This brief covers 7 point defects in crystals that contain aluminium. Their gap between filled and empty levels and outward shift of the neighbours, as listed in the table, were calculated with rVV10 in the unnamed code.

| crystal | crystal structure | defect | gap between filled and empty levels (eV) | mean outward shift of neighbours (Å) |
|---|---|---|---|---|
| AlGa2Te3 | C2/m | Te vacancy (next to 3 Ga), cell of 35 atoms | 0.635 | -0.172 |
| AlGa7Se5S3 | P3m1 | Se vacancy (site 1 of 5), cell of 47 atoms | 0.556 | -0.321 |
| Al3Ga5Se4S4 | P3m1 | S vacancy (site 2 of 4), cell of 47 atoms | 0.513 | -0.233 |
| Al4TeSeS2 | P3m1 | S vacancy (site 2 of 2), cell of 71 atoms | 0.362 | -0.147 |
| AlB5N6 | Cm | N vacancy (site 6 of 6), cell of 35 atoms | 0.171 | 0.010 |
| AlGe2SbTe5 | P3m1 | Te vacancy (next to 3 Ge and 3 Sb), cell of 35 atoms | 0.000 | -0.039 |
| Li3AlGa2Se3S3 | Cm | Li vacancy (site 2 of 2), cell of 35 atoms | 0.000 | 0.035 |

Crystals with a larger gap between filled and empty levels tend to have a smaller outward shift of the neighbours. The tendency does not hold for the Te vacancy in AlGa2Te3 compared with the Se vacancy in AlGa7Se5S3. Although the gap between filled and empty levels of the Te vacancy in AlGa2Te3 is larger, 0.635 eV as opposed to 0.556 eV, its outward shift of the neighbours of -0.172 Å is larger than the -0.321 Å of the Se vacancy in AlGa7Se5S3.